# Mean nearest-neighbour distance, density and formation energy of crystals of space group Pm

For 11 crystals of space group Pm, mean nearest-neighbour distance, density and formation energy as calculated with PBE+D3(BJ) using VASP. Mean atomic mass follows from the formula, not from the calculations.

| crystal | mean atomic mass (u) | mean nearest-neighbour distance (Å) | density (g/cm³) | formation energy (eV/atom) |
|---|---|---|---|---|
| V4Te2Se3S3 | 66.0 | 2.43 | 5.70 | −0.6938 |
| Nb4Te3Se2S3 | 84.0 | 2.55 | 6.45 | −0.8152 |
| TaMo3Te3S5 | 84.3 | 2.49 | 6.99 | −0.6818 |
| Al2In2Te3Se3 | 90.3 | 2.60 | 5.57 | −0.4411 |
| Bi4S4BrCl3 | 95.9 | 2.74 | 6.20 | −0.7717 |
| HfSnTe2S2 | 102.8 | 2.66 | 6.31 | −0.7382 |
| Ta2Mo2TeSe7 | 102.8 | 2.57 | 8.10 | −0.6564 |
| ZrHfTe2SeS | 106.0 | 2.69 | 6.81 | −1.1731 |
| ZrHf3Te3Se5 | 117.0 | 2.71 | 7.47 | −1.1392 |
| VW3Te6Se2 | 127.2 | 2.63 | 9.11 | −0.2377 |
| W4Te7Se | 142.3 | 2.72 | 9.78 | −0.1121 |

Mean nearest-neighbour distance is largest for Bi4S4BrCl3 (2.74 Å) and smallest for V4Te2Se3S3 (2.43 Å). Crystals with a larger mean nearest-neighbour distance mostly have a higher mean atomic mass. For Bi4S4BrCl3 the mean nearest-neighbour distance is larger than for VW3Te6Se2 (2.74 Å, 2.63 Å), but the mean atomic mass is lower (95.9 u, 127.2 u).